**Maximum zone-centre phonon frequency without LO shift, effective electron mass and effective hole mass in crystals of space group C222_1**

Calculations with PBEsol in VASP provide the maximum zone-centre phonon frequency without LO shift, effective electron mass and effective hole mass of the 6 crystals of space group C222_1 compiled below. The mean atomic mass follows from the formula alone and was not calculated.

```json
[
  {"crystal": "SiGeO4", "max. phonon at Γ, no LO shift (cm⁻¹)": 1095.45, "electron mass (mₑ)": 0.5, "hole mass (mₑ)": 2.6, "mean atomic mass (u)": 27.45},
  {"crystal": "SiSe2", "max. phonon at Γ, no LO shift (cm⁻¹)": 449.65, "electron mass (mₑ)": 1.0, "hole mass (mₑ)": 1.9, "mean atomic mass (u)": 62.01},
  {"crystal": "SiCO4", "max. phonon at Γ, no LO shift (cm⁻¹)": 1206.89, "electron mass (mₑ)": 0.6, "hole mass (mₑ)": 1.9, "mean atomic mass (u)": 17.35},
  {"crystal": "NaLiAl2Se4", "max. phonon at Γ, no LO shift (cm⁻¹)": 403.95, "electron mass (mₑ)": 0.3, "hole mass (mₑ)": 0.9, "mean atomic mass (u)": 49.97},
  {"crystal": "NaLiAl2S4", "max. phonon at Γ, no LO shift (cm⁻¹)": 497.68, "electron mass (mₑ)": 0.3, "hole mass (mₑ)": 1.1, "mean atomic mass (u)": 26.52},
  {"crystal": "NaLiAl2O4", "max. phonon at Γ, no LO shift (cm⁻¹)": 863.55, "electron mass (mₑ)": 0.5, "hole mass (mₑ)": 2.7, "mean atomic mass (u)": 18.49}
]
```

In most cases, the maximum zone-centre phonon frequency without LO shift is lower where the mean atomic mass is higher. The tendency does not hold for SiGeO4 relative to NaLiAl2S4: with 27.45 u against 26.52 u, SiGeO4 has the higher mean atomic mass, but its maximum zone-centre phonon frequency without LO shift of 1095.45 cm⁻¹ is higher than that of NaLiAl2S4, 497.68 cm⁻¹. With 1206.89 cm⁻¹, SiCO4 shows the highest maximum zone-centre phonon frequency without LO shift of the crystals listed, whereas NaLiAl2Se4 shows the lowest maximum zone-centre phonon frequency without LO shift, 403.95 cm⁻¹. Along NaLiAl2O4 863.55 cm⁻¹, NaLiAl2S4 497.68 cm⁻¹, NaLiAl2Se4 403.95 cm⁻¹, where one element descends its group in the periodic table, every step lowers the maximum zone-centre phonon frequency without LO shift.